The table lists 6 crystals that contain oxygen with their volume per atom and birefringence, calculated with PBE in VASP.

| crystal | volume per atom (Å³) | birefringence, extraordinary less ordinary index |
|---|---|---|
| ZrTiGe2O6 (Fm-3m) | 12.841 | 0.0000 |
| CaZrO3 (P4mm) | 14.547 | -0.0464 |
| AlInO3 (P6_3/mmc) | 11.250 | -0.0496 |
| ZrTiPb2O6 (P4mm) | 14.270 | -0.0892 |
| BaSrTi2O6 (P4mm) | 12.894 | -0.1730 |
| Y2AsPO8 (I-4m2) | 12.921 | 0.1285 |

The birefringence and the volume per atom vary here without a clear connection. Of all entries, CaZrO3 has the largest volume per atom (14.547 Å³) and AlInO3 has the smallest (11.250 Å³).